Single layers and their band gap and electron affinity

For 10 single layers we compute the band gap and electron affinity with optB88-vdW, using CP2K, and collect the results in the table below.

\begin{tabular}{lrr}
\hline
crystal & band gap (eV) & electron affinity (eV) \\
\hline
PbS & 1.8 & 2.81 \\
InTe & 1.4 & 4.23 \\
CdSnSb2S6 & 0.9 & 5.22 \\
CdSnAs2S6 & 1.1 & 5.02 \\
HfSe2 & 0.7 & 5.13 \\
PtS2 & 1.8 & 4.74 \\
InS & 1.6 & 5.04 \\
Ge2SeS & 1.6 & 3.54 \\
AlCl3 & 5.5 & 2.69 \\
Pb8SeS7 & 1.7 & 2.86 \\
\hline
\end{tabular}

As a rule, though not without exception, the crystals with the larger electron affinity show the smaller band gap. Compare PtS2 with Ge2SeS. The electron affinity of PtS2 is larger (4.74 eV against 3.54 eV), while its band gap is larger (1.8 eV against 1.6 eV). The electron affinity spans a range from 2.69 eV for AlCl3 to 5.22 eV for CdSnSb2S6.